The table gives the bulk modulus, maximum zone-centre phonon frequency without LO shift, Young's modulus and volume per atom of 13 crystals that contain titanium, all of which I computed at the rigid-ion Morse level using LAMMPS. The calculations say nothing about whether each of these crystals can be produced, and some have so far only been described on paper.

\begin{tabular}{lrrrr}
\hline
crystal & bulk modulus (GPa) & max. phonon at Γ, no LO shift (cm⁻¹) & Young's modulus (GPa) & volume per atom (Å³) \\
\hline
TiSiO4 (P-3m1) & 107.20 & 1112.8 & 96 & 19.99 \\
BaTiAl2O6 (P2\_1/m) & 80.04 & 843.6 & 109 & 12.95 \\
Mg4TiSnO8 (F-43m) & 150.87 & 848.0 & 162 & 11.23 \\
ZrTiMn2O6 (R3) & 139.27 & 783.1 & 172 & 11.74 \\
Sr3TiSnO7 (I4mm) & 128.59 & 786.0 & 173 & 13.79 \\
Mg2TiSnO6 (R3) & 155.98 & 772.3 & 191 & 11.00 \\
TiNi4SiO8 (F-43m) & 179.59 & 880.9 & 227 & 10.06 \\
Sr3Ti2SnO9 (P-3m1) & 163.79 & 835.5 & 236 & 12.51 \\
BaCa2Ti3O9 (Cmmm) & 171.51 & 794.1 & 239 & 11.87 \\
SrCaTiSnO6 (P4mm) & 162.94 & 798.2 & 241 & 12.49 \\
SrTiO3 (cubic perovskite) & 169.02 & 689.1 & 243 & 12.07 \\
SrMgTi2O6 (Fm-3m) & 170.54 & 916.5 & 251 & 11.60 \\
TiGe2SnO8 (Cmm2) & 249.02 & 927.0 & 360 & 10.27 \\
\hline
\end{tabular}

In general, the bulk modulus is lower where the volume per atom is larger, although the trend is not strict. An exception is found for Sr3Ti2SnO9 and ZrTiMn2O6: the volume per atom of Sr3Ti2SnO9 is larger (12.51 Å³ against 11.74 Å³), yet its bulk modulus is higher (163.79 GPa against 139.27 GPa). BaCa2Ti3O9 is a further exception: its volume per atom is larger than that of Mg2TiSnO6 (11.87 Å³ against 11.00 Å³), yet its bulk modulus is higher than that of Mg2TiSnO6 (171.51 GPa against 155.98 GPa). The volume per atom ranges from 10.06 Å³ for TiNi4SiO8 to 19.99 Å³ for TiSiO4.